### A table of surface energy, electron affinity, minimum direct gap and ionisation energy for films with (100) faces

Using VASP at the PBE level, the surface energy, electron affinity, minimum direct gap and ionisation energy were worked out for 8 films with (100) faces, as the table shows.

```
crystal          crystal structure    film  surface energy (J/m²)  electron affinity (eV)  minimum direct gap (eV)  ionisation energy (eV)
SrCaH4(100)                 Pmn2_1   5.6 Å                    0.6                     1.2                      3.3                    4.43
Zn5TeSe4(100)                I-4m2   4.1 Å                    0.2                     3.4                      2.0                    5.39
AlIn2SbAs2(100)               Imm2   4.4 Å                    0.4                     3.8                      1.3                    5.10
Pb5Te4Se(100)                 C2/m  13.2 Å                    0.3                     3.9                      0.9                    4.80
GaInTeSe(100)                   C2   8.4 Å                    0.1                     4.0                      1.1                    4.93
Al3AsP2(100)                Pmn2_1   9.9 Å                    0.8                     4.6                      1.2                    5.58
HgCdSe2(100)                Pmn2_1  11.0 Å                    0.2                     4.7                      0.9                    5.57
In4SeS5(100)                    C2  19.5 Å                    0.3                     5.5                      0.5                    5.96
```

At one end of the range was In4SeS5(100), with an electron affinity of 5.5 eV. At the other was SrCaH4(100), with 1.2 eV. Broadly, the crystals with the larger electron affinities were those with the smaller minimum direct gaps. One exception was Al3AsP2(100) compared with Pb5Te4Se(100). Its electron affinity was larger, at 4.6 eV versus 3.9 eV, but its minimum direct gap, at 1.2 eV, was larger than the 0.9 eV of Pb5Te4Se(100). The mean electron affinity was 4.3 eV for the 5 crystals that contain selenium and 3.2 eV for the remainder.